For 18 crystals of space group R3m that contain nitrogen I computed the density and volume per atom using PBE as implemented in SIESTA 5.4.2. The values are collected below. I did not calculate the mean atomic mass. It comes from the chemical formula alone. Measured volumes are usually slightly smaller than those from PBE, so the densities given here are likely slightly too low.

```
crystal,density (g/cm³),volume per atom (Å³),mean atomic mass (u)
Al3Ga4As4N3,4.5,18.3,50.1
GaInAsN,5.7,20.0,68.4
ZnGeN2,5.7,12.1,41.5
AlInAsN,5.3,18.2,57.7
AlGa4As4N,4.8,21.6,62.0
ScBN2,3.4,10.1,20.9
Al2PN,2.7,15.4,24.7
Hf2TiN2,10.9,13.2,86.6
Al4AsP2N,2.8,19.0,32.4
GeSnN2,5.1,17.8,54.8
ZrHf2N2,11.1,14.3,95.2
AlGaPN,3.6,16.2,35.4
NaCNO,1.8,14.7,16.3
GaInSbN,5.8,23.0,80.1
MgSnN2,4.8,14.9,42.8
MgSiN2,3.0,11.2,20.1
Sc2AlInN4,5.3,11.2,36.0
ZnSiN2,4.7,10.8,30.4
```

ZrHf2N2 has the highest density in the table, 11.1 g/cm³, and NaCNO the lowest, 1.8 g/cm³. Where the mean atomic mass is higher, the density tends to be higher too, with some exceptions. Compare AlGa4As4N with ZnGeN2: the first has the higher mean atomic mass (62.0 u against 41.5 u) and still the lower density (4.8 g/cm³ against 5.7 g/cm³). Although the atoms of AlGa4As4N are heavier than those of ZnGeN2, AlGa4As4N is the less dense crystal. Its volume per atom, 21.6 Å³, is large enough compared with 12.1 Å³ to outweigh the extra mass. For the 3 entries that contain phosphorus, the mean density comes to 3.0 g/cm³, compared with 5.5 g/cm³ for all others.